Volume per atom, band gap and density of crystals that contain tin

The table lists 14 crystals that contain tin with their volume per atom, band gap and density. All values were calculated with HSE06 in VASP.

| crystal | structure | volume per atom (Å³) | band gap (eV) | density (g/cm³) |
|---|---|---|---|---|
| SnPbTe2 | R3m | 34.9 | 0.69 | 6.917 |
| MgAg2SnTe4 | I-42m | 33.7 | 0.88 | 5.352 |
| SnTe | CsCl type | 28.8 | 0.00 | 7.091 |
| MgAg2SnSe4 | I-42m | 27.6 | 1.08 | 5.079 |
| SrSnS3 | cubic perovskite | 24.7 | 0.00 | 4.062 |
| ZnIn2SnP4 | Pmm2 | 24.3 | 1.13 | 4.588 |
| Cd2SiSnP4 | I-4 | 23.3 | 2.02 | 4.419 |
| CdCu2SnSe2S2 | Amm2 | 23.1 | 0.99 | 5.214 |
| AuSn | CsCl type | 21.8 | 0.00 | 11.999 |
| SnF3 | Fm-3m | 20.9 | 4.23 | 3.496 |
| ZrSnO4 | I-4m2 | 14.0 | 5.03 | 5.415 |
| TiSnO3 | P4mm | 13.4 | 2.23 | 5.321 |
| ZrSnO4 | Pmmm | 12.4 | 3.73 | 6.093 |
| Hf3SnO8 | I-42m | 11.0 | 5.59 | 9.811 |

The volume per atom ranges from 11.0 Å³ for Hf3SnO8 to 34.9 Å³ for SnPbTe2. Here volume per atom and band gap mostly move in opposite directions. A larger volume per atom usually comes with a smaller band gap. Compare MgAg2SnSe4 and AuSn. MgAg2SnSe4 has the larger volume per atom, 27.6 Å³ against 21.8 Å³. But its band gap, 1.08 eV, is larger than the 0.00 eV of AuSn. Take the averages. The 4 crystals that contain oxygen come to 12.7 Å³ in volume per atom, and the rest to 26.3 Å³.